### Computed volume per atom and density for crystals that contain arsenic

This table gathers 6 crystals that contain arsenic and gives the volume per atom and density of each, as PBE predicts them in the unnamed plane-wave code.

```
crystal	volume per atom (Å³)	density (g/cm³)
In3B4Sb4As3 (R3m)	22.93	5.69
NbAs (I4_1md)	17.72	7.86
Al2In2SbAsP2 (Pm)	26.51	4.25
SbAs (C2/m)	26.92	6.07
NbCrW2AsP (P4mm)	15.22	11.25
ZrCoAs (half-Heusler)	16.59	7.51
```

- The largest volume per atom belongs to SbAs (26.92 Å³) and the smallest to NbCrW2AsP (15.22 Å³).
- Sort the crystals by density, and their volumes per atom mostly run the other way.
- With a density of 7.86 g/cm³, NbAs outranks ZrCoAs at 7.51 g/cm³. Its volume per atom, however, comes out larger: 17.72 Å³ for NbAs against 16.59 Å³ for ZrCoAs.
- Heavier atoms make up for the extra space. The atoms of NbAs average 83.91 u, those of ZrCoAs only 75.03 u, so NbAs ends up denser even with the larger volume per atom, because density is mean atomic mass over volume per atom.
- The 3 crystals that contain antimony have a mean volume per atom of 25.45 Å³, while the others average 16.51 Å³.